For 17 crystals with the cubic perovskite structure, the band gap and density given here were obtained from calculations with r2SCAN, performed in the unnamed plane-wave code.

```json
[
  {"crystal": "RuSbS3", "band gap (eV)": 0.00, "density (g/cm³)": 5.39},
  {"crystal": "NaPbF3", "band gap (eV)": 2.35, "density (g/cm³)": 4.40},
  {"crystal": "KZnF3", "band gap (eV)": 4.62, "density (g/cm³)": 4.05},
  {"crystal": "SrTlBr3", "band gap (eV)": 3.62, "density (g/cm³)": 4.29},
  {"crystal": "NaSnF3", "band gap (eV)": 1.12, "density (g/cm³)": 3.32},
  {"crystal": "NaCaI3", "band gap (eV)": 3.08, "density (g/cm³)": 3.21},
  {"crystal": "CsSrF3", "band gap (eV)": 7.17, "density (g/cm³)": 4.26},
  {"crystal": "SrTlI3", "band gap (eV)": 2.92, "density (g/cm³)": 4.34},
  {"crystal": "ZrAlPd3", "band gap (eV)": 0.00, "density (g/cm³)": 7.97},
  {"crystal": "TlPbF3", "band gap (eV)": 1.85, "density (g/cm³)": 7.13},
  {"crystal": "ZrVOs3", "band gap (eV)": 0.00, "density (g/cm³)": 13.48},
  {"crystal": "NaSrI3", "band gap (eV)": 3.10, "density (g/cm³)": 3.12},
  {"crystal": "NaMgI3", "band gap (eV)": 1.82, "density (g/cm³)": 3.67},
  {"crystal": "ScAgGe3", "band gap (eV)": 0.00, "density (g/cm³)": 5.18},
  {"crystal": "SrVO3", "band gap (eV)": 0.00, "density (g/cm³)": 5.47},
  {"crystal": "BeNiAg3", "band gap (eV)": 0.00, "density (g/cm³)": 6.39},
  {"crystal": "AgWCl3", "band gap (eV)": 0.00, "density (g/cm³)": 6.03}
]
```

The series NaMgI3 1.82 eV, NaCaI3 3.08 eV, NaSrI3 3.10 eV, in which one element is exchanged for heavier members of its group, shows a band gap that increases at each step. As a rule, though with some deviations, the crystals whose band gap is larger are those whose density is lower. TlPbF3 and ScAgGe3 do not follow the tendency. The band gap is 1.85 eV for TlPbF3 and 0.00 eV for ScAgGe3, so larger for TlPbF3, while the density of TlPbF3 (7.13 g/cm³) is higher than that of ScAgGe3 (5.18 g/cm³). A comparison of averages gives a mean band gap of 0.00 eV for the 3 crystals that contain silver, against 2.26 eV for all other entries.